Calculated distance to the site's neighbours and change in volume per atom of point defects in crystals that contain palladium

This table brings together 14 point defects in crystals that contain palladium and reports their distance to the site's neighbours and change in volume per atom, which we compute with PET-OMat-S in UPET 0.3.1.

<table>
<tr><th>crystal</th><th>crystal structure</th><th>defect</th><th>mean distance to neighbours (Å)</th><th>change in volume (%)</th></tr>
<tr><td>Ni5Pd3</td><td>Pm</td><td>8.33% Co</td><td>2.626</td><td>−1.2</td></tr>
<tr><td>LaInPd2</td><td>P6_3/mmc</td><td>Sr-doped, cell of 32 atoms</td><td>3.191</td><td>0.5</td></tr>
<tr><td>TiPd2</td><td>I4/mmm</td><td>Ni-doped, cell of 27 atoms</td><td>2.886</td><td>−1.0</td></tr>
<tr><td>TiPdSi2</td><td>P2_1/m</td><td>25% Sn</td><td>2.898</td><td>7.8</td></tr>
<tr><td>AuPd</td><td>R-3m</td><td>Ag-doped, −0.5% biaxial strain in the (0001) plane, cell of 32 atoms</td><td>2.840</td><td>0.0</td></tr>
<tr><td>FeNiPdPt</td><td>Pmmm</td><td>12.5% Ge</td><td>2.725</td><td>1.0</td></tr>
<tr><td>NiPd</td><td>R-3m</td><td>6.25% In</td><td>2.694</td><td>1.0</td></tr>
<tr><td>Fe6PdPt</td><td>P4/mmm</td><td>Ni-doped, cell of 32 atoms</td><td>2.571</td><td>−1.4</td></tr>
<tr><td>PdPtGe</td><td>Amm2</td><td>As-doped, cell of 27 atoms</td><td>2.591</td><td>0.2</td></tr>
<tr><td>PdAs2</td><td>Pa-3</td><td>Au-doped, cell of 24 atoms</td><td>2.617</td><td>1.3</td></tr>
<tr><td>FeCoNiPd</td><td>Pmmm</td><td>12.5% Cu</td><td>2.616</td><td>0.3</td></tr>
<tr><td>BePdF6</td><td>R-3</td><td>Pt-doped, cell of 32 atoms</td><td>1.967</td><td>0.5</td></tr>
<tr><td>PdTe2</td><td>Pa-3</td><td>6.25% Br</td><td>2.953</td><td>−0.2</td></tr>
<tr><td>In7Pd3</td><td>Im-3m</td><td>Ni-doped, cell of 40 atoms</td><td>2.763</td><td>−0.9</td></tr>
</table>

In this set, the distance to the site's neighbours does not follow the change in volume per atom in any recognizable way. At the top of the range in distance to the site's neighbours stands Sr-doped LaInPd2 with 3.191 Å. At the bottom stands Pt-doped BePdF6 with 1.967 Å.